This brief covers 9 crystals of space group R-3m. Their band gap, density and mean nearest-neighbour distance were calculated with vdW-DF-cx, run in SIESTA.

| crystal | band gap (eV) | density (g/cm³) | mean nearest-neighbour distance (Å) |
|---|---|---|---|
| La2TeI2 | 0.000 | 5.8 | 3.2012 |
| Hg2TeS | 0.000 | 9.9 | 2.8114 |
| Na4HgP2 | 0.982 | 3.2 | 2.7104 |
| HfSe2 | 0.246 | 7.4 | 2.6674 |
| Hf3NbN4 | 0.000 | 12.5 | 2.2378 |
| TlCuF4 | 0.000 | 7.2 | 2.1659 |
| Li2TaCo3O8 | 0.782 | 6.1 | 1.9202 |
| Li2NbCo3O8 | 0.702 | 5.1 | 1.9192 |
| Li2VCo3O8 | 0.256 | 4.8 | 1.9023 |

Along the series Li2VCo3O8 0.256 eV, Li2NbCo3O8 0.702 eV, Li2TaCo3O8 0.782 eV, where one element moves down its group, the band gap rises at every step. On the whole, the band gap falls as the density rises. Compare HfSe2 with La2TeI2: the density is 7.4 g/cm³ against 5.8 g/cm³, so higher for HfSe2, while the band gap of HfSe2 is larger, 0.246 eV against 0.000 eV. The mean band gap is 0.580 eV over the 3 crystals that contain lithium and 0.205 eV over the remainder.